The table lists defect formation energy, outward shift of the neighbours, gap between filled and empty levels and maximum shift of a host atom for 7 oxygen vacancies in crystals that contain oxygen, all computed with r2SCAN in the unnamed plane-wave code.

```json
[
  {"crystal": "HfGeO4", "crystal structure": "P6_3mc", "defect": "O vacancy (site 2 of 2), cell of 35 atoms", "defect formation energy (eV)": 4.4, "mean outward shift of neighbours (Å)": -0.334, "gap between filled and empty levels (eV)": 4.234, "max. shift of a host atom (Å)": 0.442},
  {"crystal": "MgZn2O3", "crystal structure": "Pmm2", "defect": "O vacancy (site 2 of 4), cell of 23 atoms", "defect formation energy (eV)": 4.6, "mean outward shift of neighbours (Å)": -0.137, "gap between filled and empty levels (eV)": 1.907, "max. shift of a host atom (Å)": 0.275},
  {"crystal": "Zn3AlInO6", "crystal structure": "R3m", "defect": "O vacancy (site 3 of 6), cell of 32 atoms", "defect formation energy (eV)": 4.8, "mean outward shift of neighbours (Å)": -0.135, "gap between filled and empty levels (eV)": 1.038, "max. shift of a host atom (Å)": 0.264},
  {"crystal": "Mg2Zn3O5", "crystal structure": "R3m", "defect": "O vacancy (site 4 of 5), cell of 29 atoms", "defect formation energy (eV)": 4.7, "mean outward shift of neighbours (Å)": -0.127, "gap between filled and empty levels (eV)": 1.606, "max. shift of a host atom (Å)": 0.176},
  {"crystal": "CaGe2O5", "crystal structure": "P-1", "defect": "O vacancy (site 2 of 5), cell of 31 atoms", "defect formation energy (eV)": 4.0, "mean outward shift of neighbours (Å)": -0.019, "gap between filled and empty levels (eV)": 2.792, "max. shift of a host atom (Å)": 0.258},
  {"crystal": "TaNbAl2O8", "crystal structure": "Cm", "defect": "O vacancy (site 8 of 8), cell of 35 atoms", "defect formation energy (eV)": 6.8, "mean outward shift of neighbours (Å)": 0.030, "gap between filled and empty levels (eV)": 1.107, "max. shift of a host atom (Å)": 0.074},
  {"crystal": "Ba3Zr2O7", "crystal structure": "I4/mmm", "defect": "O vacancy (site 2 of 3), cell of 23 atoms", "defect formation energy (eV)": 6.8, "mean outward shift of neighbours (Å)": 0.041, "gap between filled and empty levels (eV)": 0.000, "max. shift of a host atom (Å)": 0.041}
]
```

The gap between filled and empty levels and the defect formation energy tend to move in opposite directions: larger gap between filled and empty levels, lower defect formation energy. The O vacancy in HfGeO4 breaks the pattern relative to the O vacancy in CaGe2O5, with a larger gap between filled and empty levels (4.234 eV vs 2.792 eV) but a higher defect formation energy (4.4 eV vs 4.0 eV). The gap between filled and empty levels ranges from 0.000 eV for the O vacancy in Ba3Zr2O7 to 4.234 eV for the O vacancy in HfGeO4. The defects are neutral, and their energies are for atoms exchanged with the pure elements.